Films with (100) faces: electron affinity and minimum direct gap

Listed are 15 films with (100) faces. For each, electron affinity and minimum direct gap were calculated with PBEsol, using VASP 6.6.1.

```
crystal,crystal structure,film,electron affinity (eV),minimum direct gap (eV)
ScAl3O6(100),–,"12 Å, Sc at the surface",2.11,4.692
Na3VO4(100),I-42m,5.0 Å,1.74,2.808
GaAlN2(100),Pmn2_1,6.3 Å,3.61,2.303
La3Ga3S2O7(100),–,"8 Å, S at the surface",4.74,1.751
GaIn4P5(100),Imm2,4.1 Å,3.73,1.699
AlIn2As3(100),I-4m2,4.2 Å,3.69,1.554
AlB2N3(100),I-4m2,6.8 Å,4.01,1.368
Al2AsP(100),Pmn2_1,5.9 Å,4.54,1.268
CsRbO2(100),Imm2,4.2 Å,0.89,1.101
Pb7Se2S5(100),C2/m,8.2 Å,3.72,1.039
YSc2InN4(100),I-4m2,4.6 Å,2.65,0.960
CuBiS2(100),Pnma,6.2 Å,3.51,0.732
TeSe5(100),C2,15.8 Å,5.14,0.574
Ca2ZnN2(100),I4/mmm,3.6 Å,1.48,0.451
NaAlSi(100),P4/nmm,4.1 Å,2.84,0.388
```

Electron affinity and minimum direct gap show no clear relation in this table. Of all entries, TeSe5(100) has the largest electron affinity, at 5.14 eV, and CsRbO2(100) the smallest, at 0.89 eV.